Each of the 8 germanium-doped crystals below is given with its change in volume per atom and distance to the site's neighbours. These were calculated with r2SCAN+D3(BJ) in VASP.

```
crystal     crystal structure                      defect  change in volume (%)  mean distance to neighbours (Å)
PtPBr                    P3m1  Ge-doped, cell of 27 atoms                  −2.2                             2.52
BiSbTe2Se                  Cm  Ge-doped, cell of 30 atoms                  −1.9                             2.99
Bi4Se3                   R-3m  Ge-doped, cell of 28 atoms                  −1.4                             2.93
Bi4As2Se3               P-3m1  Ge-doped, cell of 36 atoms                  −1.1                             2.94
BiSBr                    Pnma  Ge-doped, cell of 24 atoms                  −0.6                             2.69
Sb2AsS2                  C2/m  Ge-doped, cell of 30 atoms                   0.1                             2.60
Al5InAs6                P-3m1  Ge-doped, cell of 36 atoms                   0.2                             2.65
AlGaIn2Te4               P3m1  Ge-doped, cell of 32 atoms                   0.3                             2.72
```

In this table, the distance to the site's neighbours does not clearly track the change in volume per atom. Of these crystals, 3 contain selenium. Their mean distance to the site's neighbours is 2.95 Å, against 2.64 Å for the others.